Crystals of three elements: calculated volume per atom, maximum atomic spin moment and formation energy

Using PBE in VASP, we calculated the volume per atom, maximum atomic spin moment and formation energy of 14 crystals of three elements, which the table below summarizes. The mean atomic mass is not a calculated result but follows directly from the chemical formula.

```
crystal              volume per atom (Å³)  max. spin moment of an atom (μB)  mean atomic mass (u)  formation energy (eV/atom)
CoNi2Ru (Cmmm)                      11.79                              1.81                    69                        0.12
LuMnFe11 (Imm2)                     12.54                              2.65                    65                       −0.02
Nb2Co3Si (P6_3/mmc)                 12.89                              0.00                    65                       −0.46
Co2CuAg (P3m1)                      13.03                              1.72                    72                        0.21
HfVC (P3m1)                         13.64                              0.32                    80                       −0.48
Nb3Co2Rh3 (Pbam)                    14.71                              0.31                    88                       −0.26
Zr2Fe4Ge5 (Ibam)                    14.98                              2.17                    70                       −0.32
ZrCoGe (Pnma)                       15.60                              0.00                    74                       −0.71
Zr2NiSi4 (Cmcm)                     15.92                              0.00                    50                       −0.68
La2Ga10Ni (I4/mmm)                  19.50                              0.00                    80                       −0.48
LiCoSn4 (I4/mcm)                    20.64                              0.00                    90                       −0.15
BaNi2Sn2 (P2_1/m)                   22.34                              0.00                    98                       −0.38
LaMg4Fe (P-62m)                     23.30                              2.55                    49                        0.06
LaIn4Fe (Pmma)                      23.52                              1.43                   109                       −0.20
```

Where the maximum atomic spin moment is larger, the formation energy is usually higher too. Compared with LiCoSn4, HfVC has a larger maximum atomic spin moment (0.32 μB against 0.00 μB) but a lower formation energy (−0.48 eV/atom against −0.15 eV/atom), contrary to the trend. The mean maximum atomic spin moment is 2.20 μB among the 4 crystals that contain iron and 0.42 μB among the rest.